The table lists the entropy at 298 K, bulk modulus and transverse speed of sound of 18 crystals of space group R-3m, calculated with PET-OMAD-S in UPET.

\begin{tabular}{lrrr}
\hline
crystal & entropy at 298 K (J/(K·mol of atoms)) & bulk modulus (GPa) & transverse speed of sound (km/s) \\
\hline
Zr2TiB6 & 11.6 & 227.9 & 6.1 \\
NiCu & 28.7 & 189.7 & 2.8 \\
Li3Ga2 & 27.6 & 38.5 & 2.9 \\
NaLaS2 & 36.8 & 63.9 & 2.3 \\
TiV2B6 & 10.2 & 251.7 & 6.8 \\
Al2SbP & 32.7 & 79.8 & 2.8 \\
Zr2VB6 & 12.0 & 241.6 & 5.9 \\
CsLuS2 & 40.9 & 41.1 & 1.9 \\
NaInSe2 & 40.3 & 40.6 & 2.1 \\
Ta2VB6 & 14.2 & 252.8 & 4.5 \\
Y2ScGaN4 & 20.5 & 180.2 & 3.5 \\
TaAl2B6 & 13.8 & 214.8 & 4.7 \\
Mg2HfB6 & 12.6 & 183.5 & 5.3 \\
ZrV2B6 & 11.4 & 236.4 & 6.2 \\
Ir & 34.8 & 370.1 & 3.0 \\
YOF & 21.3 & 137.1 & 3.4 \\
Ca2NCl & 25.5 & 61.9 & 3.7 \\
LuHf2B6 & 16.0 & 250.3 & 4.3 \\
\hline
\end{tabular}

The bulk modulus and the transverse speed of sound broadly increase together across the table. The trend does not hold for Ir against Mg2HfB6. Although Ir has a higher bulk modulus, 370.1 GPa compared with 183.5 GPa, its transverse speed of sound of 3.0 km/s is lower than the 5.3 km/s of Mg2HfB6. The highest bulk modulus in the table belongs to Ir (370.1 GPa), the lowest to Li3Ga2 (38.5 GPa). TiV2B6 and LuHf2B6 are close in bulk modulus, at 251.7 GPa and 250.3 GPa, yet well apart in transverse speed of sound, at 6.8 km/s and 4.3 km/s. For the 8 entries that contain boron, the mean bulk modulus comes to 232.4 GPa. For the rest it is 120.3 GPa.